Using tblite with GFN1-xTB, we computed the estimated Vickers hardness, bulk modulus, density and volume per atom of 13 crystals of space group P3m1, and the table reports the results.

| crystal | estimated Vickers hardness (GPa) | bulk modulus (GPa) | density (g/cm³) | volume per atom (Å³) |
|---|---|---|---|---|
| Si7Ge5 | 5.82 | 77.63 | 3.38 | 22.906 |
| Al2InP3 | 4.71 | 69.39 | 3.13 | 23.111 |
| AlGa5As6 | 4.01 | 46.67 | 4.82 | 23.675 |
| Al3GaIn2P6 | 4.81 | 70.23 | 3.39 | 23.113 |
| AlGa4InAs6 | 3.87 | 59.83 | 5.08 | 23.708 |
| GeSiC2 | 18.16 | 184.80 | 4.39 | 11.800 |
| SiGe4Sn | 4.27 | 67.28 | 4.82 | 25.117 |
| Ga5BAs6 | 4.33 | 65.51 | 5.05 | 22.157 |
| Al5GaAs3P3 | 4.98 | 67.37 | 3.33 | 21.710 |
| Ga2InP3 | 5.26 | 71.10 | 4.10 | 23.451 |
| Al2Ga4As5P | 4.53 | 60.98 | 4.46 | 22.916 |
| Si3Sn | 4.66 | 73.77 | 3.49 | 24.109 |
| Ga2InBAs4 | 3.99 | 72.98 | 5.44 | 21.559 |

Among these crystals, GeSiC2 has the highest estimated Vickers hardness, 18.16 GPa, and AlGa4InAs6 the lowest, 3.87 GPa. Crystals with a higher estimated Vickers hardness tend to have a lower density, although the trend is not strict. Compared with Al2InP3, GeSiC2 has a higher estimated Vickers hardness (18.16 GPa versus 4.71 GPa) but a density that is higher (4.39 g/cm³ versus 3.13 g/cm³), contrary to the general tendency. Averaged over the 3 crystals that contain germanium, the estimated Vickers hardness is 9.42 GPa. For the remaining crystals, the average is 4.51 GPa.